# Table of formation energy and volume per atom for crystals of space group C2/m that contain oxygen

For 9 crystals of space group C2/m that contain oxygen, the formation energy and volume per atom were calculated with PBE+U, using VASP, and the results are collected in the table. The mean atomic mass in the table is not a calculated result but follows directly from the formula.

```
crystal     mean atomic mass (u)  formation energy (eV/atom)  volume per atom (Å³)
Li4V3SbO8                     27                      −2.233                 10.32
NbNi5O8                       37                      −1.581                 11.06
FeNi2Ag3O6                    49                      −0.889                 11.48
Na3Co2BiO6                    41                      −1.610                 12.03
V4Sb2O11                      37                      −2.203                 12.17
Na3Mn2SbO6                    33                      −2.038                 12.21
Na3Cr2SbO6                    33                      −1.989                 12.26
SrVMn2O6                      34                      −2.379                 12.39
Co2Ag2TeO6                    51                      −1.175                 14.47
```

For this set of crystals, knowing the mean atomic mass says little about the volume per atom. In the volume per atom column, the top value is found for Co2Ag2TeO6 and the bottom value for Li4V3SbO8, 14.47 Å³ and 10.32 Å³ respectively.